## On the maximum gap near the Fermi level, distance to the site's neighbours and change in volume per atom of point defects in crystals that contain chlorine

Here I collect 13 point defects in crystals that contain chlorine together with their maximum gap near the Fermi level, distance to the site's neighbours and change in volume per atom. All values come from my own PBE calculations in GPAW 26.7.0.

| crystal | crystal structure | defect | max. gap near the Fermi level (eV) | mean distance to neighbours (Å) | change in volume (%) |
|---|---|---|---|---|---|
| CsRbCl2O6 | R3m | Br-doped, cell of 30 atoms | 4.590 | 1.7031 | 0.516 |
| PbClF | P4/nmm | 25% In, −1.5% biaxial strain in the (001) plane | 1.148 | 2.3946 | -0.587 |
| Li3BrCl2 | P3m1 | 12.5% Se | 3.804 | 2.5717 | -0.040 |
| NaScCl4 | Pbcn | Se-doped, cell of 24 atoms | 1.898 | 2.6121 | 1.039 |
| Li4BrCl3 | Cmmm | Se-doped, cell of 32 atoms | 4.416 | 2.6600 | -0.271 |
| CsTlBrCl | P4mm | Cd-doped, cell of 32 atoms | 1.163 | 2.6938 | -0.838 |
| LiCl | wurtzite | Te-doped, cell of 48 atoms | 3.766 | 2.7691 | 2.211 |
| NaAgCl2 | P3m1 | 16.7% Cd | 0.496 | 3.0184 | 1.570 |
| Na4AgCl5 | Immm | I-doped, cell of 30 atoms | 2.634 | 3.0597 | 3.679 |
| K4Br3Cl | Pm-3m | Se-doped, cell of 32 atoms | 3.239 | 3.3472 | 0.547 |
| RbCl | R-3m | 25% Ba, +1% biaxial strain in the (111) plane | 4.553 | 3.4655 | -0.399 |
| Cs2TeCl6 | Fm-3m | Tl-doped, cell of 36 atoms | 2.718 | 3.7322 | -1.650 |
| K4I3Cl | Pm-3m | Te-doped, cell of 32 atoms | 2.740 | 3.7625 | 1.603 |

Of the crystals in the table, Br-doped CsRbCl2O6 has the largest maximum gap near the Fermi level (4.590 eV) and NaAgCl2 with 16.7% Cd the smallest (0.496 eV). I can make out no clear relation between distance to the site's neighbours and maximum gap near the Fermi level in this table. The distance to the site's neighbours hardly separates Li3BrCl2 with 12.5% Se from Se-doped NaScCl4, at 2.5717 Å and 2.6121 Å, while the maximum gap near the Fermi level does, at 3.804 eV and 1.898 eV.